Maximum atomic spin moment and maximum gap near the Fermi level of point defects in crystals that contain oxygen

All values in the following table come from LDA calculations in GPAW 26.7.0 and give the maximum atomic spin moment and maximum gap near the Fermi level of 9 point defects in crystals that contain oxygen. These calculations start from structures that had already been relaxed with PBEsol.

```
crystal    crystal structure                                                               defect  max. spin moment of an atom (μB)  max. gap near the Fermi level (eV)
LiBO2                  I-42d                                                               25% Zn                               0.1                                 5.2
Ba4Ta2O9              P6_3/m                           Ba vacancy (site 3 of 3), cell of 29 atoms                               0.1                                 4.1
SiO2                      P1                                                               25% Bi                               0.2                                 4.0
GeSn3O8                 Pmmm                                            N-doped, cell of 24 atoms                               0.3                                 0.6
Zr2HfTiO8                I-4                           Zr vacancy (4-fold site), cell of 23 atoms                               0.3                                 3.0
Ga2O3                   C2/m                                                              16.7% N                               0.3                                 1.3
ZrO2                  P2_1/c                                         Zr vacancy, cell of 23 atoms                               0.5                                 3.2
MgZnO2                P4/mmm  Cu-doped, −1.5% biaxial strain in the (001) plane, cell of 32 atoms                               0.5                                 0.6
HfTiO4                Pmc2_1                                         Hf vacancy, cell of 23 atoms                               0.6                                 2.1
```

As a rule of thumb for this table, a larger maximum gap near the Fermi level goes along with a smaller maximum atomic spin moment, though not in every case. One exception to this is the Zr vacancy in ZrO2, which has a larger maximum gap near the Fermi level than N-doped GeSn3O8 (3.2 eV against 0.6 eV), yet its maximum atomic spin moment of 0.5 μB is larger than the 0.3 μB of N-doped GeSn3O8.